Below are 12 crystals that contain silicon. For each, the table gives longitudinal speed of sound and product of resistivity and mean free path, calculated with PBEsol in VASP 6.6.1.

```
crystal       structure  longitudinal speed of sound (km/s)  resistivity × mean free path (×10⁻¹⁶ Ω m²)
Si3Sn             P-4m2                               6.162                                         7.3
TaNiSi     half-Heusler                               5.530                                         9.2
TiPtRuSi2         I-4m2                               5.749                                        12.3
HfSi2              Fddd                               6.001                                        12.4
Ir3Si2            P-3m1                               5.304                                        13.0
ZrTaSi             Ima2                               5.864                                        14.0
Zr2AlSi2           Immm                               6.977                                        15.9
WMoSiGe            P3m1                               5.884                                        18.2
VWSi4            P4/mmm                               7.727                                        18.8
TiSi2              Cmcm                               8.463                                        21.2
ZrSi2              Cmcm                               7.389                                        24.9
ZrNiSi4            R-3m                               7.166                                        26.7
```

Product of resistivity and mean free path and longitudinal speed of sound tend to move together. Where the product of resistivity and mean free path is larger, the longitudinal speed of sound is mostly higher. Ir3Si2 goes against this. Its product of resistivity and mean free path is larger than that of Si3Sn, 13.0 ×10⁻¹⁶ Ω m² against 7.3 ×10⁻¹⁶ Ω m². Yet its longitudinal speed of sound is lower: 5.304 km/s against 6.162 km/s. ZrTaSi and HfSi2 also break the pattern. ZrTaSi has the larger product of resistivity and mean free path, 14.0 ×10⁻¹⁶ Ω m² against 12.4 ×10⁻¹⁶ Ω m². Yet its longitudinal speed of sound is lower: 5.864 km/s against 6.001 km/s. Of all the crystals here, TiSi2 has the highest longitudinal speed of sound. Its value is 8.463 km/s. The lowest longitudinal speed of sound is that of Ir3Si2, 5.304 km/s.